### Crystals that contain iridium: density and basal-plane Drude plasma energy

Listed below are 12 crystals that contain iridium with their density and basal-plane Drude plasma energy, all calculated in VASP 6.6.1 with PBEsol.

```json
[
  {"crystal": "CuIr3 (P-6m2)", "density (g/cm³)": 19.52, "basal-plane Drude plasma energy (eV)": 7.255},
  {"crystal": "RhIr2Mo (P3m1)", "density (g/cm³)": 17.07, "basal-plane Drude plasma energy (eV)": 7.150},
  {"crystal": "IrMo (P-3m1)", "density (g/cm³)": 16.21, "basal-plane Drude plasma energy (eV)": 7.123},
  {"crystal": "Cu2Ir (CdI2 type)", "density (g/cm³)": 14.09, "basal-plane Drude plasma energy (eV)": 6.955},
  {"crystal": "CoIr (P-6m2)", "density (g/cm³)": 16.63, "basal-plane Drude plasma energy (eV)": 6.747},
  {"crystal": "In2Ir (I4/mcm)", "density (g/cm³)": 11.88, "basal-plane Drude plasma energy (eV)": 6.707},
  {"crystal": "IrRuSiGe (P4mm)", "density (g/cm³)": 12.20, "basal-plane Drude plasma energy (eV)": 6.056},
  {"crystal": "IrRuGePb (P4mm)", "density (g/cm³)": 14.69, "basal-plane Drude plasma energy (eV)": 4.701},
  {"crystal": "Al3NiIrRu (P3m1)", "density (g/cm³)": 9.36, "basal-plane Drude plasma energy (eV)": 4.649},
  {"crystal": "LuIr2Si2 (I4/mmm)", "density (g/cm³)": 12.89, "basal-plane Drude plasma energy (eV)": 3.970},
  {"crystal": "Al3Co2Ir (P4/mmm)", "density (g/cm³)": 9.01, "basal-plane Drude plasma energy (eV)": 3.811},
  {"crystal": "TiAl2Ir (I-4m2)", "density (g/cm³)": 8.40, "basal-plane Drude plasma energy (eV)": 3.088}
]
```

The basal-plane Drude plasma energy and the density mostly rise together across the table. One exception is In2Ir. It has a higher basal-plane Drude plasma energy than IrRuGePb, 6.707 eV against 4.701 eV, but a lower density, 11.88 g/cm³ against 14.69 g/cm³. The highest density is found for CuIr3 and the lowest for TiAl2Ir, with 19.52 g/cm³ and 8.40 g/cm³. With almost equal basal-plane Drude plasma energy, 4.701 eV for IrRuGePb and 4.649 eV for Al3NiIrRu, the two differ clearly in density: 14.69 g/cm³ against 9.36 g/cm³.

The calculations do not establish that each of these crystals can be made, and some exist only on paper.